## Calculated mean nearest-neighbour distance and formation energy for crystals of four elements

I ran LDA calculations in GPAW for 18 crystals of four elements and collected their mean nearest-neighbour distance and formation energy in the table below.

| crystal | structure | mean nearest-neighbour distance (Å) | formation energy (eV/atom) |
|---|---|---|---|
| CoNiSiGe | P4mm | 2.330 | −0.393 |
| KTlH4N2 | Pm | 1.397 | −0.325 |
| LiZnAuSn | F-43m | 2.783 | −0.287 |
| Mg2SnPI3 | P4/mmm | 2.884 | −0.737 |
| LiAlPbAs2 | Pmmm | 2.606 | −0.028 |
| MgCdPb2P4 | I-4 | 2.529 | −0.003 |
| CaGaGeH | P3m1 | 2.080 | −0.533 |
| Mg4ZnHgO6 | P-3m1 | 2.112 | −2.335 |
| Al9NiAgIr | P4mm | 2.678 | −0.209 |
| MgPbSeS | R3m | 2.731 | −0.954 |
| Cd6Te2SeS3 | P3m1 | 2.552 | −0.518 |
| TaMoSb2Cl2 | P-6m2 | 2.631 | −0.457 |
| Cu2HgSiSe4 | I-42m | 2.359 | −0.286 |
| Si4Ge3Sn2C3 | P3m1 | 2.109 | 0.403 |
| Ti4TaAl9Mo2 | Pmmm | 2.730 | −0.327 |
| GeSn2Se2S | P3m1 | 2.772 | −0.392 |
| AlGaIn4As6 | P3m1 | 2.519 | −0.251 |
| KLaZr2O6 | I-42m | 2.166 | −3.571 |

The mean nearest-neighbour distance and the formation energy do not appear to be related in any clear way here. Mg4ZnHgO6 and Si4Ge3Sn2C3 have nearly the same mean nearest-neighbour distance (2.112 Å and 2.109 Å) but clearly different formation energies: −2.335 eV/atom and 0.403 eV/atom.